Point defects in crystals that contain carbon: defect formation energy, outward shift of the neighbours and maximum shift of a host atom

For 10 point defects in crystals that contain carbon, defect formation energy, outward shift of the neighbours and maximum shift of a host atom were computed with UPET at the PET-OMat-S level and are collected below.

| crystal | crystal structure | defect | defect formation energy (eV) | mean outward shift of neighbours (Å) | max. shift of a host atom (Å) |
|---|---|---|---|---|---|
| Zr2Ta5C7 | C2/m | C vacancy (site 3 of 4), cell of 27 atoms | 0.53 | 0.082 | 0.117 |
| Cr2GaC | P6_3/mmc | C vacancy, cell of 31 atoms | 1.09 | −0.093 | 0.094 |
| TaNbCN | Amm2 | Nb vacancy (site 1 of 3), cell of 23 atoms | 1.23 | −0.003 | 0.163 |
| Nb2AsC | P6_3/mmc | As vacancy, cell of 31 atoms | 1.81 | 0.015 | 0.033 |
| Si3Ge2C | P3m1 | Si vacancy (next to 1 C), cell of 23 atoms | 1.86 | 0.247 | 0.339 |
| HfTaCN | R3m | N vacancy, cell of 27 atoms | 2.17 | 0.027 | 0.043 |
| Hf8C5 | R-3m | C vacancy (site 3 of 3), cell of 25 atoms | 2.19 | 0.059 | 0.060 |
| TaVC2 | R-3m | V vacancy, cell of 27 atoms | 3.78 | 0.041 | 0.083 |
| Ti3CN2 | C2/m | Ti vacancy (site 1 of 4), cell of 35 atoms | 3.99 | 0.068 | 0.086 |
| K2PdC2 | P-3m1 | C vacancy, cell of 29 atoms | 4.11 | −0.240 | 0.268 |

We find the smallest outward shift of the neighbours for the C vacancy in K2PdC2, −0.240 Å, and the largest for the Si vacancy in Si3Ge2C, 0.247 Å. No clear relation between outward shift of the neighbours and defect formation energy is apparent in this table.

All defects are neutral, and their energies refer to atoms exchanged with the pure elements.